**Computed work function and density of states near the Fermi level of films with (110) faces**

The table below lists the work function and density of states near the Fermi level of 9 films with (110) faces, all calculated with SCAN in GPAW 26.7.0. Structural relaxation had been carried out earlier with PBEsol, and the relaxed structures were used as given.

| crystal | crystal structure | film | work function (eV) | DOS within 0.2 eV of the Fermi level (states/eV per atom) |
|---|---|---|---|---|
| NbWGe4(110) | C2/m | 12.4 Å | 4.91 | 0.45 |
| Ga6Cu5Pt4(110) | – | 10 Å, Pt at the surface | 5.05 | 0.46 |
| TiGa(110) | P4/mmm | 9.8 Å | 4.12 | 0.72 |
| W(110) | bcc | 11.2 Å | 4.87 | 0.63 |
| Ti(110) | fcc | 10.0 Å | 3.36 | 1.37 |
| Ca(110) | fcc | 17.4 Å | 2.91 | 1.20 |
| WSi2(110) | – | 11 Å, W at the surface | 4.33 | 0.40 |
| TaAl(110) | P4/mmm | 11.9 Å | 4.20 | 0.53 |
| Lu2MgGa(110) | Heusler | 10.0 Å | 3.94 | 0.56 |

- Across the table, the density of states near the Fermi level was generally lower for crystals whose work function was larger.
- The tendency did not hold for Ga6Cu5Pt4(110) and WSi2(110). Although the work function of Ga6Cu5Pt4(110) was larger (5.05 eV, compared with 4.33 eV), its density of states near the Fermi level came out higher (0.46 states/eV per atom, compared with 0.40 states/eV per atom).
- A mean density of states near the Fermi level of 0.49 states/eV per atom was found for the 3 crystals that contain tungsten, and one of 0.81 states/eV per atom for all others.
- The highest density of states near the Fermi level in the table was found for Ti(110) (1.37 states/eV per atom), the lowest density of states near the Fermi level for WSi2(110) (0.40 states/eV per atom).